For 9 films that contain calcium, the surface energy, ionisation energy, band gap and mean nearest-neighbour distance were computed with VASP using PBEsol. The values are collected in the table below.

| crystal | crystal structure | film | surface energy (J/m²) | ionisation energy (eV) | band gap (eV) | mean nearest-neighbour distance (Å) |
|---|---|---|---|---|---|---|
| CaZn2Sb2(10-11) | P-3m1 | 13.6 Å | 0.370 | 3.9 | 0.234 | 2.730 |
| CaMg2Bi2(0001) | P-3m1 | 22.8 Å | 0.556 | 3.8 | 0.586 | 2.958 |
| Ca2CuO3(010) | Immm | 7.6 Å | 1.155 | 4.1 | 0.604 | 2.028 |
| Ca4Sb2Se(11-20) | P-6m2 | 12.4 Å | 0.572 | 3.7 | 0.880 | 2.909 |
| Ba2CaB2O6(100) | C2/m | 4.2 Å | 0.928 | 3.7 | 2.265 | 1.707 |
| CaV2O6(110) | C2/m | 3.4 Å | 0.438 | 7.1 | 2.654 | 1.752 |
| CaMgC2N4(010) | C2/m | 5.2 Å | 0.670 | 4.5 | 2.735 | 1.474 |
| CaTiO3(001) | Pnma | 5.3 Å | 0.990 | 6.1 | 3.049 | 1.933 |
| CaF2(111) | fluorite | 12.5 Å | 0.417 | 8.1 | 6.818 | 2.342 |

Where the band gap is larger, the ionisation energy is usually higher too. A comparison of Ca4Sb2Se(11-20) with CaZn2Sb2(10-11) runs the other way. With 0.880 eV against 0.234 eV, the band gap of Ca4Sb2Se(11-20) is larger, while its ionisation energy, 3.7 eV against 3.9 eV, is lower.